Calculated density of states near the Fermi level and change in volume per atom for point defects in crystals that contain titanium

For 7 point defects in crystals that contain titanium, the density of states near the Fermi level and change in volume per atom were calculated with PBE, using VASP, and are collected in the following table.

| crystal | crystal structure | defect | DOS within 0.4 eV of the Fermi level (states/eV per atom) | change in volume (%) |
|---|---|---|---|---|
| Ba2TiNbO6 | P4/mmm | Mg-doped, cell of 40 atoms | 0.129 | 1.11 |
| HfTi2C3 | P-3m1 | Sc-doped, cell of 24 atoms | 0.176 | -0.21 |
| TiTaNbC3 | P3m1 | Hf-doped, cell of 24 atoms | 0.329 | 1.79 |
| ZrTiN2 | Amm2 | Hf-doped, cell of 24 atoms | 0.407 | 1.40 |
| HfTiSi2 | P2_1/m | 12.5% Zr, +3% biaxial strain in the (100) plane | 0.409 | 0.15 |
| TiVO4 | Cmmm | Nb-doped, cell of 24 atoms | 0.445 | 1.84 |
| TiSiGe | P2 | 25% Sc | 0.448 | 3.82 |

The largest change in volume per atom in the table is found for TiSiGe with 25% Sc (3.82 %), and the smallest for Sc-doped HfTi2C3 (-0.21 %). A tendency can be seen for the change in volume per atom to be larger where the density of states near the Fermi level is higher. An exception is seen with HfTiSi2 with 12.5% Zr and Hf-doped TiTaNbC3: HfTiSi2 with 12.5% Zr has the higher density of states near the Fermi level (0.409 states/eV per atom against 0.329 states/eV per atom), yet its change in volume per atom (0.15 %) is smaller than that of Hf-doped TiTaNbC3 (1.79 %). Similar values of density of states near the Fermi level, 0.445 states/eV per atom for Nb-doped TiVO4 and 0.448 states/eV per atom for TiSiGe with 25% Sc, go here with clearly different changes in volume per atom: 1.84 % and 3.82 %.